### Crystals that contain oxygen: mean nearest-neighbour distance and band gap

This table covers 13 crystals that contain oxygen. Its columns give the mean nearest-neighbour distance and band gap. The numbers come from PBE calculations run in VASP. The column with the mean atomic mass needs no calculation. You can get it from the formula alone.

\begin{tabular}{lrrr}
\hline
crystal & mean nearest-neighbour distance (Å) & band gap (eV) & mean atomic mass (u) \\
\hline
LiAlO2 (P3m1) & 1.78 & 1.997 & 16.48 \\
CdCuC2O6 (R-3) & 1.49 & 0.000 & 29.60 \\
Ca2MgTeO6 (Fm-3m) & 2.10 & 2.585 & 32.81 \\
Mg4HgO5 (R-3m) & 2.16 & 1.222 & 37.78 \\
Sr2FeRuO6 (Fm-3m) & 2.13 & 0.000 & 42.81 \\
HfWSi2O8 (Pm) & 1.88 & 0.000 & 45.54 \\
NbGaSn2O6 (P4/mmm) & 2.12 & 0.932 & 49.60 \\
Sr2LaNbO6 (P4/mmm) & 2.27 & 0.000 & 50.30 \\
NaLaHf2O6 (Fm-3m) & 2.22 & 2.677 & 61.49 \\
HfWO5 (Pc) & 1.89 & 0.940 & 63.19 \\
BaSrPtO4 (I4mm) & 2.20 & 0.000 & 69.15 \\
Zn3CdTe2O2 (P-4m2) & 2.33 & 0.000 & 74.47 \\
SrCdTeO (Cmcm) & 2.52 & 0.295 & 85.91 \\
\hline
\end{tabular}

There is a tendency in the table. Crystals with a higher mean atomic mass generally show a larger mean nearest-neighbour distance. It holds for most crystals, but not necessarily for all. Be careful with this trend. For HfWO5, the mean atomic mass is 63.19 u and the mean nearest-neighbour distance is 1.89 Å. For Mg4HgO5, the mean atomic mass is 37.78 u and the mean nearest-neighbour distance is 2.16 Å. Here the higher mean atomic mass comes with a mean nearest-neighbour distance that is smaller. The mean nearest-neighbour distance is largest for SrCdTeO. Its value is 2.52 Å. The mean nearest-neighbour distance is smallest for CdCuC2O6. Its value is 1.49 Å.

Band gaps from PBE are usually on the small side. Measurements tend to give larger values.